### Crystals of space group P-4m2: elastic constant C33, elastic constant C44, shear modulus and minimum optical phonon frequency

The elastic constant C33, elastic constant C44, shear modulus and minimum optical phonon frequency shown below were not measured but calculated, with PET-OMat-S in UPET 0.3.1, for 11 crystals of space group P-4m2.

| crystal | C33 (GPa) | C44 (GPa) | shear modulus (GPa) | min. optical phonon at Γ (cm⁻¹) |
|---|---|---|---|---|
| Si14GePb | 129 | 63.25 | 52 | 71.5 |
| Zn3CdO4 | 143 | 46.63 | 33 | 66.2 |
| NiPd2IrGe2 | 296 | 26.51 | 41 | 63.0 |
| ZrHf4TiSi2O16 | 332 | 5.66 | 34 | 61.6 |
| MgZn3Se4 | 74 | 31.52 | 24 | 54.3 |
| Ni3Pt3Pb2 | 219 | 47.25 | 46 | 53.5 |
| LuMgZn3In3 | 76 | 13.82 | 17 | 47.5 |
| Ge3Pb | 68 | 31.49 | 23 | 43.0 |
| LuMgIn3Tl3 | 54 | 7.25 | 11 | 36.1 |
| In6Sb5P | 59 | 26.02 | 19 | 29.6 |
| Ce4MnFe3Si4 | 102 | 7.20 | 28 | 21.6 |

The shear modulus and the minimum optical phonon frequency generally go up together here: where the shear modulus is higher, the minimum optical phonon frequency is usually higher too. We should not expect the rule to hold for every pair. For Ce4MnFe3Si4 and LuMgZn3In3, the shear modulus values are 28 GPa and 17 GPa, so Ce4MnFe3Si4 has the higher one, but the minimum optical phonon frequency values are 21.6 cm⁻¹ and 47.5 cm⁻¹, and the minimum optical phonon frequency of Ce4MnFe3Si4 is lower. Among the crystals listed, 3 contain indium. Their minimum optical phonon frequency averages 37.7 cm⁻¹, compared with 54.3 cm⁻¹ for the others. It is worth remembering that such calculations say nothing about whether each of these crystals can be produced, and a few of them exist only on paper.